The minimum direct gaps shown here for 10 crystals that contain oxygen were not measured but calculated, with PW91 as implemented in PySCF 2.15.1. Structural relaxation had been carried out separately, with PBE, prior to these calculations. The mean atomic mass required no calculation of the crystal and was obtained from the formula alone.

| crystal | minimum direct gap (eV) | mean atomic mass (u) |
|---|---|---|
| NaNbO3 (Amm2) | 3.0 | 32.78 |
| Ca2TiSnO6 (P4/mmm) | 2.4 | 34.27 |
| La2O3 (P6/mmm) | 1.9 | 65.16 |
| SrTiO3 (P4mm) | 2.4 | 36.70 |
| TiSnPb2O6 (P4/mmm) | 1.7 | 67.70 |
| GaIn3O6 (R3) | 1.3 | 51.02 |
| CsNbO3 (Amm2) | 4.2 | 54.76 |
| SnPbO3 (cubic perovskite) | 1.8 | 74.78 |
| HfGeO3 (cubic perovskite) | 1.9 | 59.82 |
| SiO2 (rutile) | 5.0 | 20.03 |

The largest minimum direct gap in the table was found for SiO2 (5.0 eV), the smallest for GaIn3O6 (1.3 eV). A tendency was apparent for the mean atomic mass to be lower in crystals whose minimum direct gap was larger. A comparison of La2O3 and GaIn3O6 gave a contrary result: La2O3 had a larger minimum direct gap (1.9 eV, against 1.3 eV for GaIn3O6), but its mean atomic mass was higher (65.16 u, against 51.02 u).